## Computed values for crystals that contain selenium: effective hole mass and minimum direct gap

The following table contains the effective hole mass and minimum direct gap of 10 crystals that contain selenium. None of the values are measured. They were obtained from calculations with PBEsol+D3(BJ) in GPAW. Before these calculations, the structures had been relaxed with PBEsol. The mean atomic mass needs no calculation, since it is determined by the formula of each crystal.

```
crystal,structure,mean atomic mass (u),hole mass (mₑ),minimum direct gap (eV)
Be4SeS3,P-43m,26,0.415,4.060
CaBeSeS,P3m1,40,1.108,1.589
Zn3SeS2,I-4m2,57,0.320,1.696
Zn3CdSeS3,R3m,60,0.318,1.444
MgCdSeS,P3m1,62,0.481,1.613
HgSe2C2,Pc,77,0.995,2.026
Cd4SeS3,P-43m,78,0.232,0.860
Cd3SeS2,I-4m2,80,0.220,0.755
MgCd2Se3,Imm2,81,0.283,1.090
Zn3HgTe2Se2,Pmm2,101,0.093,0.302
```

A larger minimum direct gap usually goes together with a larger effective hole mass in this table. A case that does not fit is that of Be4SeS3 and CaBeSeS. The minimum direct gap is 4.060 eV for Be4SeS3 and 1.589 eV for CaBeSeS, and the effective hole mass is 0.415 mₑ and 1.108 mₑ, so the crystal with the larger minimum direct gap here has the smaller effective hole mass.

Of the crystals listed, 3 contain zinc. Their mean effective hole mass is 0.244 mₑ, while the mean for all others is 0.533 mₑ. Little separates CaBeSeS and MgCdSeS in minimum direct gap (1.589 eV and 1.613 eV), but their effective hole mass clearly differs, at 1.108 mₑ and 0.481 mₑ respectively.